## Densities of states near the Fermi level of crystals of three elements

For 6 crystals of three elements we computed the densities of states near the Fermi level with PBE in FLEUR, and the results are collected in the table. The crystal structures were relaxed beforehand with PBEsol, a different method from the one used for these values. The mean atomic mass in the table is not a result of the calculations but follows directly from the formula.

```
crystal    structure  mean atomic mass (u)  DOS within 0.2 eV of the Fermi level (states/eV per atom)
LiCdHg6       P4/mmm                 165.4                                                      0.311
TiTaW           Imma                 137.6                                                      0.927
Fe2PtRu       P4/mmm                 102.0                                                      1.491
ZrWSi           Ima2                 101.0                                                      0.540
Ni3Cu3Sn2      P-6m2                  75.5                                                      0.519
NiCu4Ag           Pm                  70.1                                                      0.391
```

The density of states near the Fermi level does not follow the mean atomic mass in any clear way across these crystals. In the density of states near the Fermi level column the two ends are Fe2PtRu and LiCdHg6: Fe2PtRu has the highest density of states near the Fermi level with 1.491 states/eV per atom, and LiCdHg6 the lowest density of states near the Fermi level with 0.311 states/eV per atom.